Calculations with PBE in VASP 6.6.1 gave the formation energy, elastic constant C44, elastic constant C33 and transverse speed of sound of the 8 crystals of space group P3m1 listed here.

```
crystal    formation energy (eV/atom)  C44 (GPa)  C33 (GPa)  transverse speed of sound (km/s)
TiHgN2                          -0.22       19.7        238                              2.06
Al3SbPN                         -0.27       22.2        163                              2.59
Al4SbAs2P                       -0.39       29.5        137                              3.23
Cd2SeS                          -0.62       13.3         80                              1.77
AlGa2N3                         -0.78       93.0        385                              4.62
Mg3HgSeS3                       -1.07       15.1         83                              2.14
Mg3Se2S                         -1.30       14.8         83                              2.47
GdLuO3                          -3.52       74.9        172                              1.96
```

Comparing elastic constant C33 with formation energy for these crystals gave no clear tendency in either direction. Of the entries, 3 contain nitrogen. Their mean formation energy was -0.42 eV/atom, compared with -1.38 eV/atom for the others. The highest formation energy was found for TiHgN2, at -0.22 eV/atom. The lowest formation energy belonged to GdLuO3, at -3.52 eV/atom.